Crystals of space group P-31m that contain nitrogen and their density, density of states near the Fermi level and lattice parameter a

We calculated the density, density of states near the Fermi level and lattice parameter a of 6 crystals of space group P-31m that contain nitrogen with PBEsol. The runs were done in Quantum ESPRESSO 7.5. The table shows the results.

| crystal | density (g/cm³) | DOS within 0.2 eV of the Fermi level (states/eV per atom) | a (Å) |
|---|---|---|---|
| Cr2N | 6.99 | 1.01 | 4.72 |
| Mo2N | 9.54 | 0.63 | 5.10 |
| V2N | 6.31 | 0.53 | 4.85 |
| W2N | 17.43 | 0.53 | 5.13 |
| Nb2N | 8.40 | 0.39 | 5.26 |
| Ta2N | 15.90 | 0.33 | 5.26 |

Consider Cr2N 4.72 Å, Mo2N 5.10 Å, W2N 5.13 Å. One element goes down a group from each crystal to the next. The lattice parameter a rises every time. Crystals with a larger lattice parameter a mostly have a lower density of states near the Fermi level. The tendency does not hold for Mo2N and V2N. The lattice parameter a of Mo2N is larger (5.10 Å, against 4.85 Å for V2N). Its density of states near the Fermi level is higher (0.63 states/eV per atom, against 0.53 states/eV per atom).